### Table of maximum atomic spin moment and gap between filled and empty levels for point defects in crystals that contain magnesium

Listed here are the maximum atomic spin moment and gap between filled and empty levels of 13 point defects in crystals that contain magnesium. All values were obtained from HSE06 calculations run in VASP. Prior to these calculations, the geometries were relaxed using another method, PBEsol.

\begin{tabular}{lrrrr}
\hline
crystal & crystal structure & defect & max. spin moment of an atom (μB) & gap between filled and empty levels (eV) \\
\hline
MgF2 & Pa-3 & 25\% Cu & 0.84 & 4.809 \\
MgAl2H8 & – & Cd-doped, sheet, cell of 44 atoms & 0.33 & 2.783 \\
Mg3NiF8 & P2/m & 12.5\% O & 1.79 & 2.762 \\
Mg2C & antifluorite & Co-doped, cell of 48 atoms & 2.44 & 1.229 \\
MgCr2O4 & I4\_1/amd & Pt-doped, cell of 28 atoms & 2.89 & 1.159 \\
MgIBr & – & Te-doped, sheet, cell of 36 atoms & 0.39 & 0.712 \\
Mg2SiGeN4 & P2\_1 & Ga-doped, cell of 32 atoms & 0.32 & 0.220 \\
MgZnSe2 & P6\_3mc & 12.5\% Sb & 0.20 & 0.000 \\
MgSe & zinc blende & 3.7\% Al & 0.06 & 0.000 \\
MgSiO3 & Cmcm & Ga-doped, cell of 30 atoms & 0.12 & 0.000 \\
SrMg2Sb2 & P-3m1 & middle pair of Al dopants, cell of 30 atoms & 0.00 & 0.000 \\
Mg3Zn4SeS6 & Cm & Zn vacancy (site 1 of 4), cell of 27 atoms & 0.33 & 0.000 \\
Mg6ZnO7 & C2/m & Mg vacancy (site 2 of 3), cell of 41 atoms & 0.37 & 0.000 \\
\hline
\end{tabular}

In terms of maximum atomic spin moment, Pt-doped MgCr2O4 comes out on top with 2.89 μB, and SrMg2Sb2 (middle pair of Al dopants) at the bottom with 0.00 μB. Maximum atomic spin moment and gap between filled and empty levels follow each other loosely: the crystals with a larger maximum atomic spin moment are mostly those with a larger gap between filled and empty levels. An exception is found for Pt-doped MgCr2O4 and MgF2 with 25% Cu: Pt-doped MgCr2O4 has the larger maximum atomic spin moment of the two (2.89 μB against 0.84 μB), yet its gap between filled and empty levels is smaller (1.159 eV against 4.809 eV). The same is seen when the Mg vacancy in Mg6ZnO7 is compared with Ga-doped Mg2SiGeN4. Although the maximum atomic spin moment of the Mg vacancy in Mg6ZnO7 is larger (0.37 μB vs. 0.32 μB), the gap between filled and empty levels of the Mg vacancy in Mg6ZnO7 is smaller, at 0.000 eV compared with 0.220 eV for Ga-doped Mg2SiGeN4.